Shear modulus and longitudinal speed of sound across crystals of three elements

Here we turn to 11 crystals of three elements. Their shear modulus and longitudinal speed of sound, as calculated with PET-OMat-S in UPET, are listed in the table that follows.

| crystal | structure | shear modulus (GPa) | longitudinal speed of sound (km/s) |
|---|---|---|---|
| YSc2N3 | C2/m | 134 | 8.54 |
| ZrTi2N3 | Cmmm | 138 | 8.49 |
| Zr2VN3 | P-3m1 | 125 | 7.65 |
| Ti4NiP | P4/mcc | 55 | 6.39 |
| Al4Ni3Pt | Cmmm | 59 | 5.56 |
| TaNbAs2 | Cm | 90 | 5.39 |
| TiAl2Ag | Heusler | 30 | 5.09 |
| FeRuSb4 | P2_12_12 | 68 | 4.75 |
| CoCu3Ag | I4mm | 45 | 4.59 |
| ScAlAu | P6_3mc | 45 | 4.36 |
| InCuSe2 | I-42d | 20 | 3.84 |

We can see a general tendency here: where the shear modulus is higher, the longitudinal speed of sound is mostly higher as well. The tendency does not hold for TaNbAs2 and Ti4NiP. With a higher shear modulus (90 GPa against 55 GPa), TaNbAs2 still has a lower longitudinal speed of sound (5.39 km/s against 6.39 km/s).